### Maximum shift of a host atom and density of states near the Fermi level of oxygen interstitials

The maximum shift of a host atom and density of states near the Fermi level given here for 7 oxygen interstitials were obtained by calculation, using PBE+D3(BJ) as implemented in the unnamed code.

```
crystal	crystal structure	defect	max. shift of a host atom (Å)	DOS within 0.4 eV of the Fermi level (states/eV per atom)
TaMoSe4	P-6m2	O interstitial, cell of 25 atoms	0.49	0.221
TaMo3S8	Pmm2	O interstitial, cell of 25 atoms	0.34	0.218
SnO	P4/nmm	O interstitial, +1.2% biaxial strain in the (001) plane, cell of 33 atoms	0.41	0.012
TaSe2	P6_3/mmc	O interstitial, cell of 25 atoms	0.52	0.474
TiBr3	R-3	O interstitial, cell of 33 atoms	1.48	0.499
HfTiTe4	P-3m1	O interstitial, cell of 25 atoms	0.86	0.375
PtTe2	CdI2 type	O interstitial, cell of 28 atoms	0.37	0.354
```

The maximum shift of a host atom and the density of states near the Fermi level tend to go together in this table: a larger maximum shift of a host atom usually comes with a higher density of states near the Fermi level. Compare the O interstitial in TaMoSe4 with the O interstitial in PtTe2. Although the O interstitial in TaMoSe4 has the larger maximum shift of a host atom (0.49 Å, against 0.37 Å for the O interstitial in PtTe2), its density of states near the Fermi level of 0.221 states/eV per atom is lower than the 0.354 states/eV per atom of the O interstitial in PtTe2. Of all crystals in the table, the O interstitial in TiBr3 has the largest maximum shift of a host atom (1.48 Å) and the O interstitial in TaMo3S8 the smallest (0.34 Å).